## Calculated minimum direct gaps for crystals that contain lead

For 7 crystals that contain lead, the minimum direct gaps given here come from SCAN calculations run in VASP. The geometries were relaxed with PBE prior to these calculations. The formula alone fixes the mean atomic mass, so this column is not a computed result.

```
crystal    structure  mean atomic mass (u)  minimum direct gap (eV)
BaTi2PbO6       P4mm                  53.6                      2.5
BaZr2PbO6       Pmm2                  62.3                      3.9
HfTiPb2O6       Pmm2                  73.7                      2.8
HfTiPb2O6       P4mm                  73.7                      3.2
LaNbPb2O6       C2/m                  74.2                      2.2
ScPb2BiO6      Fm-3m                  76.4                      2.1
HfPb4O6         R-3c                 100.3                      1.9
```

Among these crystals, the largest minimum direct gap belongs to BaZr2PbO6 and the smallest minimum direct gap to HfPb4O6. As a rule, though not strictly, the minimum direct gap falls as the mean atomic mass rises in this table. The tendency does not hold for HfTiPb2O6 (P4mm) and BaTi2PbO6. With a higher mean atomic mass (73.7 u against 53.6 u), HfTiPb2O6 (P4mm) still has a larger minimum direct gap (3.2 eV against 2.5 eV). The mean atomic mass barely separates HfTiPb2O6 (P4mm) (73.7 u) from LaNbPb2O6 (74.2 u). The minimum direct gap does: 3.2 eV against 2.2 eV.